For 11 crystals of three elements, the elastic constant C44 and shear modulus were calculated with SevenNet-l3i5 using SevenNet and are given below.

| crystal | structure | C44 (GPa) | shear modulus (GPa) |
|---|---|---|---|
| HfV2C3 | P-3m1 | 188.7 | 159.60 |
| Y3AlN4 | Pm-3m | 108.0 | 102.81 |
| Nb5Al2C3 | R-3m | 80.9 | 78.90 |
| HfNiO3 | R-3 | 59.2 | 60.66 |
| Ta2Al3Rh | P6_3/mmc | 54.1 | 59.29 |
| Zn2Ga2O5 | P6_3/mmc | 45.2 | 45.82 |
| ScIn5N6 | R3 | 42.9 | 46.30 |
| TiSiO4 | F-43m | 32.3 | 24.26 |
| CsNbO3 | P4mm | 22.3 | 29.65 |
| Ga2SbAs | P3m1 | 19.8 | 22.23 |
| Ga2Cd4O7 | P6_3/mmc | 15.7 | 12.40 |

The highest elastic constant C44 in the table is found for HfV2C3 (188.7 GPa), the lowest for Ga2Cd4O7 (15.7 GPa). A higher elastic constant C44 is in general accompanied by a higher shear modulus. An exception is formed by Zn2Ga2O5 and ScIn5N6: Zn2Ga2O5 has the higher elastic constant C44 (45.2 GPa against 42.9 GPa), yet its shear modulus is lower (45.82 GPa against 46.30 GPa). Crystals that contain oxygen, 5 in number, average 34.9 GPa in elastic constant C44, while the remaining crystals average 82.4 GPa.